**Calculated bulk modulus and formation energy of crystals that contain tantalum**

For 11 crystals that contain tantalum, the bulk modulus and formation energy have been calculated with PET-OMat-S+D3(BJ), using UPET 0.3.1. The results are collected in the table below.

```
crystal           bulk modulus (GPa)  formation energy (eV/atom)
TaNbSb2 (C2)                   142.8                     -0.0833
YTaBr5Cl3 (P1)                  10.9                     -1.7004
TaNbBr5Cl3 (P1)                 15.4                     -1.3086
TaCu3TeSe3 (R3m)                37.6                     -0.3568
TaCu3Te3Se (R3m)                35.2                     -0.2310
TaNbN2 (C2)                    348.4                     -1.2480
ScTaCl8 (P2)                    12.3                     -1.9002
TaNb2Sb3 (Cm)                  140.6                     -0.1183
YTaCl8 (P2)                     11.0                     -1.9575
TaAlCl8 (P2)                     6.7                     -1.6834
Ta2Br5Cl3 (Cm)                  16.6                     -1.3227
```

- The bulk modulus ranges from 6.7 GPa for TaAlCl8 to 348.4 GPa for TaNbN2.
- A higher bulk modulus is, for the most part, accompanied by a higher formation energy.
- TaNbN2 and TaCu3Te3Se form an exception: the higher bulk modulus belongs to TaNbN2 (348.4 GPa, compared with 35.2 GPa), whereas its formation energy (-1.2480 eV/atom) is lower than that of TaCu3Te3Se (-0.2310 eV/atom).
- Averaged over the 4 crystals that contain niobium, the bulk modulus is 161.8 GPa. For the remaining crystals the mean is 18.6 GPa.